Table of lattice parameter a, basal-plane phonon-limited resistivity at 300 K and electron–phonon coupling constant for crystals of space group P-6m2 that contain carbon

For 12 crystals of space group P-6m2 that contain carbon, the table lists lattice parameter a, basal-plane phonon-limited resistivity at 300 K and electron–phonon coupling constant as calculated at the r2SCAN level in the unnamed code. The mean atomic mass is not a calculated result but follows directly from the formula.

| crystal | mean atomic mass (u) | a (Å) | basal-plane phonon-limited resistivity at 300 K (μΩ cm) | electron–phonon coupling λ |
|---|---|---|---|---|
| TiTaAlC | 67.0 | 3.064 | 17.3 | 0.21 |
| TiNbAlC | 44.9 | 3.068 | 19.2 | 0.22 |
| Nb4MoC2N3 | 53.4 | 2.964 | 22.2 | 0.29 |
| Nb4WC2N3 | 62.2 | 2.963 | 22.6 | 0.31 |
| Nb5C2N3 | 53.1 | 2.993 | 15.6 | 0.31 |
| HfTaAlC | 99.6 | 3.153 | 25.4 | 0.34 |
| Mo2SiC | 58.0 | 2.978 | 29.6 | 0.35 |
| TaW2CN2 | 98.1 | 2.908 | 17.7 | 0.38 |
| Ta2W3C5 | 97.3 | 2.958 | 22.6 | 0.51 |
| ZrTaAlC | 77.8 | 3.180 | 34.6 | 0.52 |
| Zr5C2N3 | 52.2 | 3.190 | 84.0 | 0.76 |
| ZrTaC2 | 74.0 | 3.208 | 70.0 | 1.61 |

Crystals with a larger electron–phonon coupling constant mostly have a higher basal-plane phonon-limited resistivity at 300 K as well. The tendency does not hold for TaW2CN2 and Nb4WC2N3. Although TaW2CN2 has the larger electron–phonon coupling constant, 0.38 compared with 0.31, its basal-plane phonon-limited resistivity at 300 K of 17.7 μΩ cm is lower than the 22.6 μΩ cm of Nb4WC2N3. Of all entries, ZrTaC2 shows the largest electron–phonon coupling constant (1.61) and TiTaAlC the smallest (0.21).